Crystals of space group Pmm2 and their minimum direct gaps

We use GPAW with LDA to calculate the minimum direct gaps of 8 crystals of space group Pmm2. The table shows the results. The calculations use crystal structures that we relax beforehand with rev-vdW-DF2. The mean atomic mass does not come from the calculations. It follows directly from the chemical formula.

```
crystal,minimum direct gap (eV),mean atomic mass (u)
Pb4TeSeS2,0.401,137
NbReW2Se8,0.971,107
B2PN,1.472,17
TaPb2BiO6,1.542,90
Al3Ga5N8,1.599,34
TaSn2BiO6,1.623,72
Ca2TaBiO6,1.954,57
AlBN2,2.882,16
```

AlBN2 has the largest minimum direct gap in the table (2.882 eV), and Pb4TeSeS2 has the smallest minimum direct gap (0.401 eV). Most crystals follow one pattern here: the higher the mean atomic mass, the smaller the minimum direct gap. The trend breaks for TaSn2BiO6 and B2PN. Although the mean atomic mass of TaSn2BiO6 is higher (72 u, compared with 17 u for B2PN), the minimum direct gap of TaSn2BiO6 is larger (1.623 eV, compared with 1.472 eV). Averaged over the 3 crystals that contain nitrogen, the minimum direct gap is 1.984 eV. For the remaining crystals, the mean is 1.298 eV.